Table of heat capacity at 300 K, longitudinal speed of sound and c-axis thermal expansion coefficient at 300 K for crystals of three elements

The data set covers 6 crystals of three elements. For each of them the heat capacity at 300 K, longitudinal speed of sound and c-axis thermal expansion coefficient at 300 K were calculated in VASP 6.6.1 with PBEsol, and the results are listed in the table.

| crystal | structure | isobaric heat capacity at 300 K (J/(K·mol of atoms)) | longitudinal speed of sound (km/s) | c-axis thermal expansion coefficient at 300 K (×10⁻⁶/K) |
|---|---|---|---|---|
| Ca2PCl | R-3m | 24.13 | 5.3 | 30 |
| SrAuSb | P6_3/mmc | 24.89 | 3.4 | 21 |
| Sc3GaN4 | I4/mmm | 19.90 | 9.0 | 9 |
| Zr2CO | R-3m | 20.30 | 7.3 | 7 |
| Al2GaN3 | P3m1 | 16.16 | 9.1 | 3 |
| Al2BP3 | P3m1 | 19.53 | 8.3 | 0 |

Of all entries, Al2GaN3 has the highest longitudinal speed of sound, at 9.1 km/s, while SrAuSb has the lowest longitudinal speed of sound, at 3.4 km/s. A higher heat capacity at 300 K mostly goes together with a lower longitudinal speed of sound in this set, with some exceptions. One departure from this trend is Sc3GaN4: its heat capacity at 300 K of 19.90 J/(K·mol of atoms) is higher than that of Al2BP3 (19.53 J/(K·mol of atoms)), yet its longitudinal speed of sound, 9.0 km/s, is higher than the 8.3 km/s of Al2BP3.